Computed band gap and lattice parameter a across crystals with the spinel structure

For 12 crystals with the spinel structure, the band gap and lattice parameter a were calculated with PBE using SIESTA, and the results are given below.

```
crystal   band gap (eV)    a (Å)
MnCr2S4            0.45  10.1171
Sc2CdO4            2.74   9.0878
Al2CdSe4           1.36  10.9856
Cr2CdS4            0.56  10.3027
ZnRh2O4            0.86   8.6328
MgSc2O4            3.88   8.8330
ZnNi2O4            0.00   8.2824
HgAl2Se4           0.64  11.0007
Zn2SnO4            0.40   8.7851
ZnAl2O4            3.92   8.1891
V2AlO4             0.00   8.2074
MgAl2Se4           1.97  10.8917
```

Of all entries, HgAl2Se4 has the largest lattice parameter a, 11.0007 Å, and ZnAl2O4 the smallest, 8.1891 Å. In this table, lattice parameter a and band gap show no clear relation. A mean lattice parameter a of 8.5739 Å holds for the 7 crystals that contain oxygen, and a mean of 10.6596 Å for all others.